**Table of formation energy, density and minimum direct gap for crystals of space group C2/m**

This table holds calculated formation energy, density and minimum direct gap for 9 crystals of space group C2/m. The method was r2SCAN, run in VASP 6.6.1.

\begin{tabular}{lrrr}
\hline
crystal & formation energy (eV/atom) & density (g/cm³) & minimum direct gap (eV) \\
\hline
Sc3Al2N5 & -1.800 & 4.2 & 1.8 \\
Sc2Sn2O7 & -2.632 & 4.6 & 3.6 \\
YScBN3 & -1.438 & 4.7 & 1.1 \\
ScGaN2 & -1.160 & 5.6 & 1.8 \\
ThTi2O6 & -3.667 & 6.0 & 3.7 \\
Ge4Te3Se & -0.023 & 6.1 & 0.3 \\
In4GeO8 & -1.742 & 6.3 & 1.9 \\
Pb2SeS & -0.674 & 7.8 & 0.7 \\
WPb2O5 & -1.882 & 8.0 & 3.5 \\
\hline
\end{tabular}

Where the formation energy is higher, the minimum direct gap is mostly smaller. ScGaN2 is an exception. Its formation energy is higher than that of YScBN3, -1.160 eV/atom against -1.438 eV/atom. Yet its minimum direct gap is larger, 1.8 eV against 1.1 eV.

In minimum direct gap, ThTi2O6 leads the table with 3.7 eV. Ge4Te3Se comes last with 0.3 eV. Of the crystals listed, 4 contain oxygen. Their minimum direct gap averages 3.2 eV, against 1.1 eV for the others.